For 9 crystals that contain caesium, the formation energy, basal-plane lattice thermal conductivity at 300 K, density and volume per atom have been calculated with PET-OMAD-S, using UPET. The results are collected in the table below.

```
crystal          formation energy (eV/atom)  basal-plane lattice thermal conductivity at 300 K (W/(m K))  density (g/cm³)  volume per atom (Å³)
CsLiS (P4/nmm)                      −1.2439                                                         2.35             3.81                  25.0
CsInS2 (R-3m)                       −0.9096                                                         1.82             4.95                  26.2
Cs2PtC2 (P-3m1)                     −0.0486                                                         0.90             5.75                  28.0
CsScSe2 (R-3m)                      −1.6098                                                         2.69             4.97                  28.0
CsNaS (P4/nmm)                      −1.1131                                                         1.35             3.55                  29.3
CsYSe2 (R-3m)                       −1.7642                                                         2.87             5.06                  31.1
CsLiTe (P4/nmm)                     −1.0882                                                         1.18             4.38                  33.8
CsLaSe2 (R-3m)                      −1.6915                                                         1.65             5.10                  35.0
CsBiTe2 (R-3m)                      −0.6065                                                         1.16             6.22                  39.8
```

The values of basal-plane lattice thermal conductivity at 300 K are bounded by those of CsYSe2 and Cs2PtC2, at 2.87 W/(m K) and 0.90 W/(m K) respectively. On the whole, basal-plane lattice thermal conductivity at 300 K and formation energy move in opposite directions across the table, although individual crystals depart from this. One departure from the trend concerns CsLiS and CsLaSe2. With a basal-plane lattice thermal conductivity at 300 K of 2.35 W/(m K), CsLiS lies above CsLaSe2 at 1.65 W/(m K), but its formation energy, −1.2439 eV/atom, is higher than that of CsLaSe2, −1.6915 eV/atom. The 3 crystals that contain selenium have a mean basal-plane lattice thermal conductivity at 300 K of 2.40 W/(m K), compared with 1.46 W/(m K) for the others. In the series CsScSe2 2.69 W/(m K), CsYSe2 2.87 W/(m K), CsLaSe2 1.65 W/(m K), only one element changes, moving down a single group of the periodic table, yet the basal-plane lattice thermal conductivity at 300 K does not change in one direction throughout.